# Density of states near the Fermi level and change in volume per atom of point defects in crystals that contain silicon

Below are 11 point defects in crystals that contain silicon. For each, density of states near the Fermi level and change in volume per atom were computed with r2SCAN in VASP.

```
crystal	crystal structure	defect	DOS within 0.4 eV of the Fermi level (states/eV per atom)	change in volume (%)
TiTaSi2Ge2	C2	12.5% In	0.286	2.716
Hf2TiIrSi4	Pm	25% Zr	0.437	0.553
Ni4Pd3SiGe4	I4mm	In-doped, cell of 24 atoms	0.448	3.338
CoSi2	fluorite	Sb-doped, cell of 24 atoms	0.209	7.320
WSiGe	Cm	20% Sb	0.189	3.779
TiSiGe	Fdd2	25% Zr	0.329	4.312
SrAl2Si2	P-3m1	Sn-doped, cell of 30 atoms	0.126	1.250
Ti2WMoSi4	Pmm2	6.25% Sb	0.455	2.216
Nb3Si	Pm-3n	Sb-doped, cell of 32 atoms	0.989	1.496
Si2Sn	P3m1	Sb-doped, cell of 36 atoms	0.181	0.052
Mo3Si	Fm-3m	Ga-doped, cell of 32 atoms	0.694	0.562
```

Here the density of states near the Fermi level of a crystal does not help to predict its change in volume per atom. The highest density of states near the Fermi level belongs to Sb-doped Nb3Si (0.989 states/eV per atom), and the lowest density of states near the Fermi level to Sn-doped SrAl2Si2 (0.126 states/eV per atom).